The following table gives the band gap and mean nearest-neighbour distance of 10 crystals that contain barium. The values are results of vdW-DF3-opt1 calculations carried out in Quantum ESPRESSO 7.5. Unlike the other quantities, the mean atomic mass requires no calculation beyond the formula.

| crystal | structure | band gap (eV) | mean atomic mass (u) | mean nearest-neighbour distance (Å) |
|---|---|---|---|---|
| BaMg2AsP | P3m1 | 1.07 | 58.37 | 2.7706 |
| BaPbNCl | Pmm2 | 0.00 | 98.50 | 2.6044 |
| BaSrTl4O4 | P2/m | 1.38 | 110.65 | 2.5742 |
| BaZrO3 | cubic perovskite | 3.20 | 55.31 | 2.2703 |
| BaZrO3 | I4/mcm | 3.23 | 55.31 | 2.2547 |
| Ba3ZrSn2O9 | P-3m1 | 2.60 | 58.98 | 2.2447 |
| Ba2ZrSnO6 | Fm-3m | 4.10 | 58.06 | 2.2436 |
| BaNbO3 | cubic perovskite | 0.00 | 55.65 | 2.2110 |
| Ba2TiSnO6 | Fm-3m | 2.84 | 53.72 | 2.1650 |
| BaTiO3 | P4mm | 1.86 | 46.64 | 2.0926 |

Sorting the table by mean nearest-neighbour distance shows the mean atomic mass increasing for the most part. The tendency fails for BaZrO3 (cubic perovskite) relative to Ba2ZrSnO6: the mean nearest-neighbour distance is larger for BaZrO3 (cubic perovskite) (2.2703 Å, as against 2.2436 Å), whereas the mean atomic mass is lower (55.31 u, as against 58.06 u). BaMg2AsP and BaSrTl4O4 likewise depart from the tendency. With 2.7706 Å against 2.5742 Å, BaMg2AsP has the larger mean nearest-neighbour distance, but its mean atomic mass (58.37 u) is lower than that of BaSrTl4O4 (110.65 u). The mean nearest-neighbour distance ranges from 2.0926 Å for BaTiO3 to 2.7706 Å for BaMg2AsP. It should be borne in mind that these calculations say nothing about whether every crystal listed can be synthesised. Some are known only on paper.